# Density of states near the Fermi level and work function of films with (111) faces

We calculated density of states near the Fermi level and work function for 12 films with (111) faces with PBE. CP2K 2026.2 was used for all runs. The results are listed below. Before these calculations, all structures had been relaxed with PBEsol.

```
crystal	crystal structure	film	DOS within 0.2 eV of the Fermi level (states/eV per atom)	work function (eV)
Pd(111)	–	9 Å, Pd at the surface	2.207	5.3
CuAu3(111)	Cu3Au type	6.9 Å	0.430	5.2
TiPt3(111)	Cu3Au type	11.3 Å	0.443	5.2
GaNi3(111)	Cu3Au type	4.1 Å	1.163	4.9
Fe3Pt(111)	–	8 Å, Pt at the surface	1.133	4.8
Fe3Ge(111)	Cu3Au type	4.2 Å	1.037	4.6
W(111)	Pm-3n	4.0 Å	1.480	4.5
Li4Zn3Al(111)	–	14 Å, Al at the surface	0.333	4.4
Ti3Au(111)	Cu3Au type	7.0 Å	1.497	4.3
FeCo3(111)	Cu3Au type	4.0 Å	1.291	4.1
Nb(111)	bcc	13.2 Å	1.250	3.9
LaPd3(111)	Cu3Au type	4.8 Å	0.351	3.2
```

Of all crystals listed, Pd(111) has the highest density of states near the Fermi level (2.207 states/eV per atom) and Li4Zn3Al(111) the lowest (0.333 states/eV per atom). We find no clear trend of the density of states near the Fermi level with the work function in this set.